**Surface energy and mean nearest-neighbour distance of films with (0001) faces**

What follows are calculated surface energy and mean nearest-neighbour distance for 9 films with (0001) faces. I did the calculations in VASP at the PBEsol level.

```
crystal	crystal structure	film	surface energy (J/m²)	mean nearest-neighbour distance (Å)
Sb(0001)	R-3m	7.4 Å	0.28	2.92
Bi(0001)	R-3m	15.5 Å	0.30	3.07
Li(0001)	R-3m	14.9 Å	0.55	3.00
CdSnO3(0001)	R-3	5.0 Å	0.59	2.08
Ag(0001)	R-3m	7.1 Å	0.96	2.85
Al3Ni2(0001)	P-3m1	4.9 Å	1.81	2.42
Ti3Ag(0001)	P6_3/mmc	7.2 Å	1.90	2.78
Zr3C2(0001)	R-3c	5.4 Å	2.56	2.02
Ta2Co9Mo(0001)	R-3m	18.4 Å	3.12	2.45
```

- Bi(0001) comes out on top in mean nearest-neighbour distance at 3.07 Å, while Zr3C2(0001) sits at the bottom with 2.02 Å.
- As far as I can see, mean nearest-neighbour distance tends to drop as surface energy rises in this set.
- I'd point out Ti3Ag(0001) and CdSnO3(0001) as a counterexample. Ti3Ag(0001) has a surface energy of 1.90 J/m² and CdSnO3(0001) one of 0.59 J/m², while their mean nearest-neighbour distances are 2.78 Å and 2.08 Å, so the mean nearest-neighbour distance of Ti3Ag(0001) is larger.